## Calculated maximum atomic spin moment and formation energy of crystals of space group I4mm

Calculations with PBE+U in VASP 6.6.1 give the maximum atomic spin moment and formation energy of the 15 crystals of space group I4mm shown in the table.

| crystal | max. spin moment of an atom (μB) | formation energy (eV/atom) |
|---|---|---|
| VTl6O5 | 0.97 | -1.17 |
| Li6MnO5 | 3.05 | -2.08 |
| K2V4MnO13 | 2.77 | -2.22 |
| Ba3NiRuO7 | 1.58 | -2.24 |
| Rb2V5O13 | 0.98 | -2.40 |
| Sr3FeRuO7 | 4.16 | -2.45 |
| Ca3MnRuO7 | 3.32 | -2.51 |
| Sr2VBiO6 | 0.00 | -2.55 |
| Sr3VNiO7 | 1.44 | -2.56 |
| Sr3VRuO7 | 0.97 | -2.68 |
| Ba3VFeO7 | 4.16 | -2.69 |
| KBa2V2O7 | 0.68 | -2.70 |
| Sr5VCr2O10 | 2.82 | -2.71 |
| Ca3TaNiO7 | 1.42 | -2.86 |
| Ba3TaCrO7 | 2.90 | -3.14 |

No consistent connection between maximum atomic spin moment and formation energy appears in the table.